**Crystals of space group R-3m that contain phosphorus, calculated density and formation energy**

For 6 crystals of space group R-3m that contain phosphorus, the density and formation energy were calculated with LDA in the unnamed code and are given in the table.

```
crystal,density (g/cm³),formation energy (eV/atom)
Hg6As3P,9.8,0.322
P4Te3,5.7,0.162
Cd6As3P,6.5,0.140
Zn6As3P,5.8,0.060
Mg6As3P,3.0,-0.479
LaY4P5,4.8,-1.671
```

Density ranges from 3.0 g/cm³ for Mg6As3P to 9.8 g/cm³ for Hg6As3P. The tendency is clear but not strict: a higher formation energy usually means a higher density.

An exception: P4Te3, with formation energy 0.162 eV/atom, has a density of 5.7 g/cm³, while Cd6As3P, with formation energy 0.140 eV/atom, has 6.5 g/cm³. So P4Te3 has the higher formation energy, but its density is lower. Going down the group, each step raises the density: Zn6As3P 5.8 g/cm³, Cd6As3P 6.5 g/cm³, Hg6As3P 9.8 g/cm³.